## Crystals of space group P-62m, calculated shear modulus, transverse speed of sound and longitudinal speed of sound

Below are shear modulus, transverse speed of sound and longitudinal speed of sound of 18 crystals of space group P-62m, all computed with PBEsol in VASP.

\begin{tabular}{lrrr}
\hline
crystal & shear modulus (GPa) & transverse speed of sound (km/s) & longitudinal speed of sound (km/s) \\
\hline
ThCs2F6 & 18.00 & 1.735 & 3.402 \\
SrSb & 20.31 & 2.050 & 3.592 \\
SrAs & 25.49 & 2.378 & 4.151 \\
Pt5Mo & 77.28 & 1.977 & 4.505 \\
InPd5 & 54.20 & 2.150 & 4.669 \\
SrP & 28.28 & 2.812 & 4.917 \\
Mg6Se5S & 36.75 & 3.031 & 5.379 \\
Mg2Ge & 33.59 & 3.148 & 5.460 \\
HfTiSi & 94.43 & 3.351 & 5.772 \\
TiTaSi & 98.76 & 3.269 & 5.912 \\
Zr3Al3Cu2Rh & 66.83 & 3.196 & 5.924 \\
ScPdSi & 72.51 & 3.418 & 6.245 \\
Rh5Mo & 138.21 & 3.349 & 6.284 \\
NiRu2 & 137.25 & 3.440 & 6.505 \\
Ta5NbN6 & 194.87 & 3.813 & 6.637 \\
Mg6SeS5 & 43.95 & 3.844 & 6.714 \\
CaLiP & 43.44 & 4.358 & 6.969 \\
TiNbSi & 94.17 & 3.952 & 7.127 \\
\hline
\end{tabular}

Of all entries, TiNbSi has the highest longitudinal speed of sound (7.127 km/s) and ThCs2F6 the lowest (3.402 km/s). A higher transverse speed of sound tends to go with a higher longitudinal speed of sound.

Against this tendency, the transverse speed of sound of HfTiSi exceeds that of Zr3Al3Cu2Rh (3.351 km/s against 3.196 km/s), while its longitudinal speed of sound is lower: 5.772 km/s against 5.924 km/s. For the 3 crystals that contain strontium, the mean longitudinal speed of sound comes to 4.220 km/s. The remaining crystals give 5.834 km/s.